### Electron affinity, minimum direct gap and mean nearest-neighbour distance for a set of films with (100) faces

Listed here are the electron affinity, minimum direct gap and mean nearest-neighbour distance of 12 films with (100) faces, as obtained from PBEsol calculations run in Quantum ESPRESSO 7.5.

```
crystal          crystal structure    film  electron affinity (eV)  minimum direct gap (eV)  mean nearest-neighbour distance (Å)
NaZnSb(100)                 P4/nmm   8.8 Å                   3.263                     0.20                                 2.81
In5SbP4(100)                 I-4m2   4.3 Å                   3.672                     1.05                                 2.51
Zn5Te4Se(100)                  I-4   9.5 Å                   3.905                     1.35                                 2.49
Al2InSbAs2(100)               Imm2   4.2 Å                   3.840                     1.43                                 2.48
CsNa3O2(100)                  C2/m  20.1 Å                   1.495                     1.35                                 2.37
CsRbO2(100)                   Imm2   6.3 Å                   1.285                     0.70                                 2.16
BaSrZr2O6(100)               I-42m  11.6 Å                   2.361                     3.63                                 2.14
Mg3Zn2O5(100)                 C2/m  17.3 Å                   3.912                     0.29                                 2.04
MgZnCdO3(100)                 Imm2  10.0 Å                   4.627                     0.94                                 1.97
TiGeO4(100)                   Cmmm  12.8 Å                   6.014                     1.59                                 1.85
LaYV2O8(100)                 I-4m2   7.3 Å                   4.056                     3.32                                 1.80
GeO2(100)                 P4_12_12   5.0 Å                   4.860                     3.62                                 1.76
```

The mean nearest-neighbour distance ranges from 1.76 Å for GeO2(100) to 2.81 Å for NaZnSb(100). There is a tendency for the mean nearest-neighbour distance to be smaller when the electron affinity is larger. One exception is In5SbP4(100). Its electron affinity is larger than that of CsRbO2(100) (3.672 eV against 1.285 eV), and still its mean nearest-neighbour distance, at 2.51 Å, is larger than that of CsRbO2(100), at 2.16 Å. We also find the tendency broken for Zn5Te4Se(100) relative to BaSrZr2O6(100). Even though the electron affinity of Zn5Te4Se(100) is larger (3.905 eV, against 2.361 eV for BaSrZr2O6(100)), the computed mean nearest-neighbour distance of Zn5Te4Se(100), 2.49 Å, is larger than the 2.14 Å obtained for BaSrZr2O6(100).